For this exercise we took 15 crystals of four elements and calculated their band gaps with PBE, using GPAW 26.7.0. The results are in the table. The structures used here came from an earlier relaxation with LDA. Unlike the other columns, the mean atomic mass needed no calculation. We worked it out from the formula.

| crystal | structure | mean atomic mass (u) | band gap (eV) |
|---|---|---|---|
| ScGa2PO7 | Cm | 29.8 | 4.23 |
| YScTa2O8 | P2 | 52.0 | 4.13 |
| SiGeSn2O8 | Immm | 38.8 | 1.85 |
| HfTiPb2O6 | P4mm | 73.7 | 1.64 |
| Zn5CdSe3S3 | Cm | 64.4 | 1.26 |
| AlInAsP | Pm | 61.9 | 1.04 |
| NbAlPb2O6 | P4/mmm | 63.0 | 0.76 |
| Ba2YGaTe5 | Cmc2_1 | 119.0 | 0.36 |
| Cr2CuAgSe4 | Cm | 73.9 | 0.20 |
| TiTa5Al2C4 | P3m1 | 87.9 | 0.00 |
| Ta2NiRuSi2 | R-3m | 96.3 | 0.00 |
| Y6GaPbC2 | P4/mmm | 83.4 | 0.00 |
| HfV2RuS8 | P2/m | 53.2 | 0.00 |
| PdPt3Si3Ge | Pm | 106.1 | 0.00 |
| SnPbTeSe | P4/mmm | 133.1 | 0.00 |

When we sorted the crystals by mean atomic mass, the band gap mostly went the other way: where the mean atomic mass was higher, the band gap was usually smaller. The trend did not hold for every pair. Ba2YGaTe5 had the higher mean atomic mass (119.0 u against 53.2 u), yet its band gap (0.36 eV) was larger than that of HfV2RuS8 (0.00 eV). Among the crystals, 5 contain oxygen. Their mean band gap was 2.52 eV, while the others had a mean band gap of 0.29 eV.